The outward shift of the neighbours, maximum gap near the Fermi level and defect formation energy of 7 selenium vacancies have been calculated with r2SCAN+rVV10, using the unnamed plane-wave code. The results are collected in the following table.

```
crystal     crystal structure                                      defect  mean outward shift of neighbours (Å)  max. gap near the Fermi level (eV)  defect formation energy (eV)
PtSn3Se8                P-3m1  Se vacancy (site 4 of 4), cell of 35 atoms                                 0.058                                0.34                           1.5
WSe2                 P6_3/mmc                Se vacancy, cell of 23 atoms                                -0.077                                0.64                           2.4
Zn3Hg2Se5                 R3m  Se vacancy (site 2 of 5), cell of 29 atoms                                -0.441                                0.57                           1.4
Ge2Sn2Se3S                 Pm  Se vacancy (site 4 of 6), cell of 31 atoms                                -0.382                                0.73                           2.4
W4Se7S                     Pm  Se vacancy (site 3 of 7), cell of 23 atoms                                -0.068                                0.50                           3.2
Cd2SeS                  P-4m2                Se vacancy, cell of 31 atoms                                -0.503                                1.86                           3.1
W2Se3S                   P3m1  Se vacancy (site 2 of 3), cell of 23 atoms                                -0.076                                0.69                           3.1
```

A tendency is seen for the maximum gap near the Fermi level to fall as the outward shift of the neighbours rises: a larger outward shift of the neighbours mostly goes with a smaller maximum gap near the Fermi level. Against the trend, a larger outward shift of the neighbours is found for the Se vacancy in W2Se3S than for the Se vacancy in Zn3Hg2Se5 (-0.076 Å and -0.441 Å), whereas the maximum gap near the Fermi level of the Se vacancy in W2Se3S is larger: 0.69 eV, compared with 0.57 eV. Among the crystals, 3 contain tungsten. Their mean outward shift of the neighbours is -0.074 Å, against -0.317 Å for the remainder. The outward shift of the neighbours ranges from -0.503 Å for the Se vacancy in Cd2SeS to 0.058 Å for the Se vacancy in PtSn3Se8.

The defects are taken as neutral, and their energies refer to atoms exchanged with the pure elements.